# Point defects in crystals that contain tantalum and their calculated defect formation energy and maximum shift of a host atom

For 15 point defects in crystals that contain tantalum, the defect formation energy and maximum shift of a host atom given below were obtained from PET-OMat-S calculations performed in UPET 0.3.1.

| crystal | crystal structure | defect | defect formation energy (eV) | max. shift of a host atom (Å) |
|---|---|---|---|---|
| Ta2Nb4AsP5 | Cm | P vacancy (site 2 of 5), cell of 35 atoms | 4.13 | 0.1 |
| TaNbCo6 | P-6m2 | Co vacancy (site 2 of 2), cell of 23 atoms | 1.85 | 0.1 |
| HfTa2C3 | P-3m1 | Ta-on-Hf antisite, cell of 48 atoms | 0.90 | 0.0 |
| TaWMoN3 | R3 | Ta-on-Mo antisite, cell of 24 atoms | −1.53 | 0.0 |
| Ti2TaNbAl12 | Pmmm | Ta-on-Al antisite (site 1 of 6), cell of 32 atoms | 0.90 | 0.1 |
| TiTa2NbAl12 | Pmmm | Nb-on-Al antisite (site 5 of 6), cell of 32 atoms | 0.97 | 0.1 |
| Hf3TaNb2N6 | P3m1 | Nb vacancy (site 2 of 2), cell of 47 atoms | 1.32 | 0.1 |
| HfTa2Nb3N6 | Amm2 | Nb-on-Ta antisite (site 2 of 2), cell of 24 atoms | 0.02 | 0.0 |
| TaVC2 | P4/mmm | N interstitial, cell of 33 atoms | 3.94 | 0.4 |
| YTaO4 | P2/c | Y-on-Ta antisite, cell of 24 atoms | 3.94 | 0.4 |
| Ta5NbN6 | Pm | Nb-on-Ta antisite (site 4 of 5), cell of 24 atoms | 0.27 | 0.0 |
| TaNb2Al12Mo | Pmmm | Al vacancy (site 3 of 6), cell of 31 atoms | 1.64 | 0.1 |
| HfTaCN | R3m | N vacancy, cell of 27 atoms | 2.17 | 0.0 |
| TaCr3Ag2S8 | R-3m | Cr vacancy, cell of 27 atoms | 3.31 | 0.3 |
| Ta3SiGe5 | C2 | Ge vacancy (next to 5 Ge and 5 Ta), cell of 26 atoms | 0.97 | 0.2 |

For the majority of entries, a larger maximum shift of a host atom is accompanied by a higher defect formation energy. The Ta-on-Al antisite in Ti2TaNbAl12 and the N vacancy in HfTaCN depart from this tendency. The Ta-on-Al antisite in Ti2TaNbAl12 has the larger maximum shift of a host atom (0.1 Å against 0.0 Å), yet its defect formation energy (0.90 eV) is lower than that of the N vacancy in HfTaCN (2.17 eV). The Ge vacancy in Ta3SiGe5 and the P vacancy in Ta2Nb4AsP5 do not follow the tendency either. The maximum shift of a host atom of the Ge vacancy in Ta3SiGe5 (0.2 Å) is larger than that of the P vacancy in Ta2Nb4AsP5 (0.1 Å), and the defect formation energy of the Ge vacancy in Ta3SiGe5 (0.97 eV) is nevertheless lower than that of the P vacancy in Ta2Nb4AsP5 (4.13 eV). The lowest defect formation energy in the table is that of the Ta-on-Mo antisite in TaWMoN3 (−1.53 eV), and the highest defect formation energy is that of the P vacancy in Ta2Nb4AsP5 (4.13 eV). All defects are taken as neutral. Their energies are given for atoms exchanged with the pure elements.